Values of transverse speed of sound, Fermi velocity and Poisson's ratio in crystals that contain tin

For 7 crystals that contain tin, the table reports the transverse speed of sound, Fermi velocity and Poisson's ratio as calculated with PBE in SIESTA 5.4.2.

```
crystal,structure,transverse speed of sound (km/s),mean Fermi velocity (×10⁵ m/s),Poisson's ratio
InAg2Sn,Cmmm,0.8,11.306,0.46
Ti2ZnSn,Pmmm,2.9,3.120,0.27
LiMgPdSn,F-43m,2.5,9.687,0.28
Pt3Sn,Cu3Au type,1.8,2.961,0.36
MgCuSn,half-Heusler,2.6,9.891,0.27
Li2LaSn,Heusler,2.5,6.414,0.22
LiMgPtSn,F-43m,2.3,9.585,0.29
```

In these crystals, the Poisson's ratio does not follow the Fermi velocity in any clear way. Among the crystals that contain magnesium, 3 in number, the Fermi velocity averages 9.721 ×10⁵ m/s. Among the rest it averages 5.950 ×10⁵ m/s. The Fermi velocity ranges from 2.961 ×10⁵ m/s for Pt3Sn to 11.306 ×10⁵ m/s for InAg2Sn.